**Computed values for crystals of two elements: band gap and volume per atom**

The following data cover 15 crystals of two elements. Their band gap and volume per atom were calculated with PBE+D3(BJ), using VASP. The mean atomic mass is not a calculated result but follows from the formula.

| crystal | band gap (eV) | volume per atom (Å³) | mean atomic mass (u) |
|---|---|---|---|
| TiB6 (P6/mmm) | 0.00 | 9.05 | 16.1 |
| ZrO2 (P4_2/nmc) | 4.07 | 11.28 | 41.1 |
| Al2Cu (I4/mcm) | 0.00 | 14.28 | 39.2 |
| PbO2 (rutile) | 0.05 | 14.51 | 79.7 |
| TiAl (CsCl type) | 0.00 | 15.46 | 37.4 |
| TiAl (P4/mmm) | 0.00 | 15.53 | 37.4 |
| Ti3Al (P6_3/mmc) | 0.00 | 15.91 | 42.6 |
| ZnS (P3_221) | 1.60 | 17.59 | 48.7 |
| WS2 (P2_1) | 0.00 | 18.19 | 82.7 |
| TaS2 (CdI2 type) | 0.00 | 18.50 | 81.7 |
| CuSi12 (P-62m) | 0.00 | 18.64 | 30.8 |
| MoTe2 (Pmn2_1) | 0.00 | 24.31 | 117.0 |
| BeTe (Pmmn) | 2.12 | 26.75 | 68.3 |
| KI (CsCl type) | 3.43 | 38.02 | 83.0 |
| CsBr (CsCl type) | 4.47 | 40.00 | 106.4 |

The volume per atom ranges from 9.05 Å³ for TiB6 to 40.00 Å³ for CsBr. Crystals with a larger volume per atom tend to have a higher mean atomic mass as well. One departure from the tendency involves CuSi12 and PbO2. Although CuSi12 has the larger volume per atom of the two, at 18.64 Å³ against 14.51 Å³, its mean atomic mass of 30.8 u is lower than the 79.7 u of PbO2. Of the crystals listed, 4 contain titanium. Their mean volume per atom is 13.99 Å³, compared with 22.01 Å³ for the others. A nearly identical volume per atom need not mean a similar mean atomic mass, as TaS2 (18.50 Å³, 81.7 u) and CuSi12 (18.64 Å³, 30.8 u) show. Measured band gaps are usually larger than those calculated with PBE+D3(BJ).